Consider 6 crystals of space group Pnna. For each of them, lattice parameter b and lattice parameter a were calculated with r2SCAN, using the unnamed plane-wave code, and the results are collected in the table.

```
crystal    b (Å)   a (Å)
NbSbO4   11.8895  5.5845
NbAsO4   11.7430  5.4629
NbBiO4   11.7245  5.7081
TaAsO4   11.7122  5.4538
SbAsO4   11.6824  5.3908
InCl2     9.9589  7.6877
```

Comparing lattice parameter a with lattice parameter b row by row, no consistent pattern appears. Consider the series NbAsO4 5.4629 Å, NbSbO4 5.5845 Å, NbBiO4 5.7081 Å. One element is replaced by the next heavier member of its group each time, and each step raises the lattice parameter a. The 3 crystals that contain arsenic have a mean lattice parameter a of 5.4358 Å. The others average 6.3268 Å.